# Calculated net spin moment per atom and density of states near the Fermi level for crystals that contain iron

None of the values in this table are measured. The net spin moment per atom and density of states near the Fermi level of these 13 crystals that contain iron come from LAK calculations carried out in VASP. The crystal structures were relaxed beforehand with a different method, PBEsol.

| crystal | net moment per atom (μB) | DOS within 0.2 eV of the Fermi level (states/eV per atom) |
|---|---|---|
| Fe3Pt2Re3 (Amm2) | 0.941 | 0.79 |
| Fe4Co3Ni (P4/mmm) | 2.305 | 0.66 |
| Ti2FeTe3Se (Cm) | 0.580 | 0.57 |
| MnFe2CoGe2 (P3m1) | 1.335 | 0.55 |
| Fe2Ni2PdPt3 (Pmmm) | 1.283 | 0.52 |
| MnFe3Ni4 (P2/m) | 1.827 | 0.52 |
| Fe2Co3Pt3 (P-4m2) | 1.627 | 0.51 |
| Fe2Co3Pd3 (P-4m2) | 1.575 | 0.49 |
| TaFe2B4 (Immm) | 0.617 | 0.42 |
| FeF2 (P4_2/mnm) | 1.333 | 0.41 |
| MnFeB2 (P2_1/m) | 1.094 | 0.39 |
| VFeO4 (Cmmm) | 0.346 | 0.36 |
| Fe3Co (P4/mmm) | 2.452 | 0.30 |

If we sort the table by density of states near the Fermi level, Fe3Pt2Re3 comes out on top with 0.79 states/eV per atom and Fe3Co at the bottom with 0.30 states/eV per atom. In this table there is no clear relation between density of states near the Fermi level and net spin moment per atom. If we split the table, the 3 crystals that contain platinum average 0.61 states/eV per atom in density of states near the Fermi level, and the rest average 0.47 states/eV per atom.